Values of volume per atom and formation energy obtained for crystals that contain copper

The following table contains the volume per atom and formation energy of 18 crystals that contain copper. These values were obtained by calculation with PBEsol, run in GPAW.

\begin{tabular}{lrrr}
\hline
crystal & structure & volume per atom (Å³) & formation energy (eV/atom) \\
\hline
Rb2CuBr2Cl2 & Cmce & 29.4 & -1.353 \\
Rb2CuSbCl6 & P-3m1 & 27.0 & -1.264 \\
CaAlCuSb2 & P3m1 & 25.3 & -0.379 \\
CdCuS2 & P3m1 & 20.4 & -0.339 \\
ZnCu2SiS4 & Pmn2\_1 & 17.7 & -0.595 \\
YCu2Ge2 & I4/mmm & 16.4 & -0.567 \\
Cu5Au4Sn3 & P3m1 & 16.3 & 0.014 \\
Zr3CuPd3Si2 & P-62m & 16.0 & -0.868 \\
AlGaCu & half-Heusler & 15.7 & -0.153 \\
CuPtS2 & P-3m1 & 15.5 & -0.138 \\
Al6CoCu2 & P-3m1 & 15.5 & -0.221 \\
Al5Cu & P2/m & 15.3 & -0.026 \\
AlCuRu & half-Heusler & 14.8 & 0.253 \\
CoCuPtMo9 & P4mm & 14.5 & 0.090 \\
CuAg3Ru4 & R-3m & 14.3 & 0.510 \\
Al6CoCu4Ru & P2/m & 13.6 & -0.209 \\
TiNb2Cu6Pt & P4mm & 13.4 & -0.082 \\
Cu3AgRu4 & R-3m & 13.2 & 0.390 \\
\hline
\end{tabular}

The highest formation energy in the table was that of CuAg3Ru4 (0.510 eV/atom), and the lowest was that of Rb2CuBr2Cl2 (-1.353 eV/atom). A smaller volume per atom was usually found in the crystals whose formation energy was higher. This tendency did not hold for Cu5Au4Sn3 and Al6CoCu4Ru. Although Cu5Au4Sn3 had the higher formation energy (0.014 eV/atom against -0.209 eV/atom), its volume per atom of 16.3 Å³ was larger than the 13.6 Å³ of Al6CoCu4Ru. In the comparison of CdCuS2 with Zr3CuPd3Si2, the tendency did not hold either. CdCuS2 reached the higher formation energy of the two (-0.339 eV/atom versus -0.868 eV/atom), yet its volume per atom (20.4 Å³) was larger than that of Zr3CuPd3Si2 (16.0 Å³). Splitting the table gave a mean formation energy of 0.236 eV/atom for the 4 crystals that contain ruthenium and of -0.420 eV/atom for the others. The calculations said nothing about whether all of these crystals could be made. Several of them had only been proposed on paper.